## Calculated net spin moment per atom and volume per atom for crystals that contain copper

The following table gives calculated net spin moment per atom and volume per atom for 8 crystals that contain copper. The calculations used PBEsol and were carried out with VASP. These calculations do not indicate which of the crystals can actually be made. Some of the entries exist only on paper.

```
crystal,structure,net moment per atom (μB),volume per atom (Å³)
Ca2NiCuO6,P4/mmm,0.136,10.41
ZnCd2CuGe2O8,Pm,0.071,10.91
AlCoCuAg,I-4m2,0.000,13.02
CuIrF8,Imm2,0.200,13.32
CoCu4Ru,R-3m,0.491,13.98
MnCrInCu,P4mm,1.732,15.00
Mn2Cu2BiAs,P4mm,1.307,16.23
Cr2CuSe4,spinel,0.735,19.08
```

The net spin moment per atom and the volume per atom broadly increase together: where the net spin moment per atom is larger, the volume per atom is usually larger. One case that departs from this is Ca2NiCuO6, whose net spin moment per atom of 0.136 μB exceeds the 0.000 μB of AlCoCuAg, while its volume per atom of 10.41 Å³ is smaller than the 13.02 Å³ of AlCoCuAg. Within the table, the volume per atom is largest for Cr2CuSe4, at 19.08 Å³, and smallest for Ca2NiCuO6, at 10.41 Å³.